This table collects calculated densities for 8 crystals of space group Cmcm. The calculations used OFR2 and were carried out in VASP. No calculation is needed for the mean atomic mass, which is fixed by the formula.

```
crystal   density (g/cm³)  mean atomic mass (u)
HfPb2               13.46                197.63
Ti2Nb                6.04                 62.88
Al3Sb2As             5.17                 66.56
Al3SbAs2             4.95                 58.76
InSb                 7.08                118.29
SrO2                 3.88                 39.87
Ti2Ta                8.84                 92.23
Ti2W                 9.52                 93.19
```

Crystals with a higher density tend to have a higher mean atomic mass as well, though not without exception. One exception is Ti2Nb compared with Al3Sb2As. Its density of 6.04 g/cm³ exceeds the 5.17 g/cm³ of Al3Sb2As, while its mean atomic mass of 62.88 u is lower than the 66.56 u of Al3Sb2As. Although the atoms of Al3Sb2As are heavier on average than those of Ti2Nb, they take up more room, at 21.39 Å³ against 17.29 Å³. This is why Al3Sb2As has the lower density.